What follows is a table of 12 crystals that contain oxygen together with their Young's modulus, longitudinal speed of sound, minimum optical phonon frequency and effective hole mass, each value calculated with PBEsol in the unnamed code.

<table>
<tr><th>crystal</th><th>structure</th><th>Young's modulus (GPa)</th><th>longitudinal speed of sound (km/s)</th><th>min. optical phonon at Γ (cm⁻¹)</th><th>hole mass (mₑ)</th></tr>
<tr><td>ScTaO4</td><td>Pnc2</td><td>196.56</td><td>6.4</td><td>132.9</td><td>2.510</td></tr>
<tr><td>CrSbO3</td><td>R3c</td><td>148.96</td><td>5.3</td><td>84.0</td><td>2.732</td></tr>
<tr><td>ScInO3</td><td>R32</td><td>185.45</td><td>6.9</td><td>155.6</td><td>1.396</td></tr>
<tr><td>SiGeSnPbO8</td><td>Imm2</td><td>240.22</td><td>6.8</td><td>65.8</td><td>1.444</td></tr>
<tr><td>HfTiPb2O6</td><td>P4mm</td><td>130.88</td><td>4.6</td><td>40.0</td><td>0.524</td></tr>
<tr><td>Cs2Sn2O3</td><td>R-3m</td><td>43.91</td><td>3.1</td><td>35.8</td><td>0.201</td></tr>
<tr><td>CsRbO2</td><td>Imm2</td><td>14.90</td><td>2.7</td><td>77.9</td><td>1.785</td></tr>
<tr><td>Na2PbO2</td><td>P2_12_12_1</td><td>50.33</td><td>3.2</td><td>38.1</td><td>1.048</td></tr>
<tr><td>Ba2SbPO6</td><td>Fm-3m</td><td>190.69</td><td>6.1</td><td>−75.8</td><td>0.957</td></tr>
<tr><td>CaBiAsO6</td><td>P312</td><td>127.45</td><td>5.3</td><td>102.7</td><td>3.724</td></tr>
<tr><td>TlCu7O4</td><td>C2/m</td><td>19.29</td><td>3.7</td><td>31.9</td><td>0.363</td></tr>
<tr><td>SrZn2O3</td><td>Immm</td><td>150.10</td><td>5.8</td><td>85.4</td><td>1.003</td></tr>
</table>

As a broad tendency, the crystals with a higher minimum optical phonon frequency are also the ones with a larger effective hole mass, though not in every case. One exception is ScInO3 compared with CrSbO3. Although the minimum optical phonon frequency of ScInO3 is higher, at 155.6 cm⁻¹ against 84.0 cm⁻¹, its effective hole mass of 1.396 mₑ is smaller than the 2.732 mₑ of CrSbO3. Among all entries, CaBiAsO6 shows the largest effective hole mass and Cs2Sn2O3 the smallest effective hole mass, with values of 3.724 mₑ and 0.201 mₑ respectively. The phonon frequencies are tabulated with imaginary values shown as negative, and a structure with any such value is not stable in the form that was calculated.